This table lists the lattice parameter a, band gap and effective electron mass of 13 crystals of space group P2 that contain oxygen. We calculate all values with PBEsol in VASP.

| crystal | a (Å) | band gap (eV) | electron mass (mₑ) |
|---|---|---|---|
| K6BiSbO8 | 5.8352 | 1.154 | 0.519 |
| TaAl2BiO8 | 4.6144 | 1.561 | 0.556 |
| Li6BiSbO8 | 5.1557 | 1.979 | 0.635 |
| Li6BiAsO8 | 5.0884 | 1.988 | 0.681 |
| K3Na3Sb2O8 | 5.5655 | 2.034 | 0.392 |
| ZrSn3O8 | 4.8465 | 2.336 | 0.304 |
| HfTi2SnO8 | 5.4493 | 3.104 | 1.232 |
| WGePbO6 | 5.8508 | 3.393 | 1.387 |
| YTaNbAlO8 | 4.7967 | 3.442 | 3.230 |
| LaScTaNbO8 | 5.0923 | 3.526 | 2.037 |
| LuScTaNbO8 | 4.9105 | 3.697 | 2.622 |
| ZrHfSiO6 | 5.7003 | 4.720 | 0.605 |
| SiCO4 | 4.9593 | 6.392 | 0.574 |

The lattice parameter a and the effective electron mass show no clear relation in this table.